## Crystals that contain yttrium: band gaps

Using RPBE in Quantum ESPRESSO, we calculated the band gaps of 7 crystals that contain yttrium, and the results are listed below. Before these calculations, the crystal structures were relaxed with r2SCAN. Unlike the other columns, the mean atomic mass comes straight from the formula rather than from the calculations. Whether every one of these crystals can be synthesised is not something these calculations answer, and a few are purely hypothetical.

```
crystal,structure,band gap (eV),mean atomic mass (u)
Y4AsClO4,P2/m,1.1,53.0
Y3CF5,P-62m,1.3,41.5
Y2PTe2S,P-3m1,0.0,82.7
YAl2InAs4,P4/mmm,0.0,69.7
YTaO4,P2/c,4.2,55.6
Y2Si2O7,Fd-3m,5.1,31.5
Y2Ti2O7,Fd-3m,2.9,35.0
```

- Splitting the table, the 4 entries that contain oxygen come out at a mean band gap of 3.3 eV, compared with 0.4 eV for the remainder.
- On the whole, mean atomic mass and band gap pull in opposite directions here: where the mean atomic mass is higher, the band gap is usually smaller.
- Counterexample: YTaO4, mean atomic mass 55.6 u, band gap 4.2 eV, against Y3CF5, mean atomic mass 41.5 u, band gap 1.3 eV. The mean atomic mass is higher for YTaO4, the band gap larger.